Point defects in crystals that contain calcium and their substitution energy and density of states near the Fermi level

The following table gathers calculated substitution energy and density of states near the Fermi level for 9 point defects in crystals that contain calcium. The calculations were performed in GPAW at the r2SCAN level.

| crystal | crystal structure | defect | substitution energy (eV) | DOS within 0.4 eV of the Fermi level (states/eV per atom) |
|---|---|---|---|---|
| CaN2 | I4/mmm | P-doped, cell of 24 atoms | 0.9 | 0.44 |
| CaPtSi3 | I4mm | Sc-doped, cell of 25 atoms | 0.5 | 0.27 |
| CaSi2 | R-3m | Sr-doped, cell of 24 atoms | 0.1 | 0.15 |
| CaPd2Si2 | I4/mmm | As-doped, cell of 25 atoms | -0.2 | 0.47 |
| CaPd2Ge2 | I4/mmm | Sr-doped, cell of 25 atoms | 0.0 | 0.50 |
| CaCuP | P6_3/mmc | Mg-doped, cell of 24 atoms | 1.1 | 0.31 |
| CaHgGeSb2 | P-6m2 | Na-doped, cell of 30 atoms | 1.1 | 0.46 |
| Ca3Rh4Sn13 | Pm-3n | Pb-doped, cell of 40 atoms | -0.1 | 0.37 |
| CaAlSi | P-6m2 | Ge-doped, cell of 24 atoms | -0.2 | 0.32 |

The substitution energy does not appear to follow the density of states near the Fermi level in any consistent way here. Averaged over the 4 crystals that contain silicon, the substitution energy is 0.0 eV, compared with 0.6 eV for the others.

The defect energies apply to neutral defects, atoms being exchanged with the pure elements.